This table gives calculated substitution energy, change in volume per atom and distance to the site's neighbours for 7 manganese-doped crystals. The method is MACE-MPA-0, and the program is MACE.

| crystal | crystal structure | defect | substitution energy (eV) | change in volume (%) | mean distance to neighbours (Å) |
|---|---|---|---|---|---|
| FeB4 | Pnnm | Mn-doped, cell of 40 atoms | −0.6 | 0.3 | 2.1362 |
| FeNiPt2 | P4/mmm | Mn-doped, cell of 32 atoms | −0.4 | 0.3 | 2.7121 |
| CoWP | Pnma | Mn-doped, cell of 24 atoms | −0.3 | −0.1 | 2.2424 |
| LiAl2Pd | Heusler | Mn-doped, cell of 32 atoms | 0.3 | −0.4 | 2.6059 |
| TiPt3 | Cu3Au type | Mn-doped, cell of 32 atoms | 0.5 | −0.3 | 2.7616 |
| AlMo3 | Pm-3n | Mn-doped, cell of 32 atoms | 1.1 | −0.4 | 2.7392 |
| Hf4TiC5 | R-3m | Mn-doped, cell of 30 atoms | 3.6 | −1.9 | 2.2295 |

In general, the substitution energy is lower where the change in volume per atom is larger, though not in every case. The tendency does not hold for Mn-doped TiPt3 and Mn-doped LiAl2Pd. The change in volume per atom of Mn-doped TiPt3 is larger (−0.3 % against −0.4 %), but its substitution energy is higher (0.5 eV against 0.3 eV). All defects are taken as neutral. Their energies are given for atoms exchanged with the pure elements.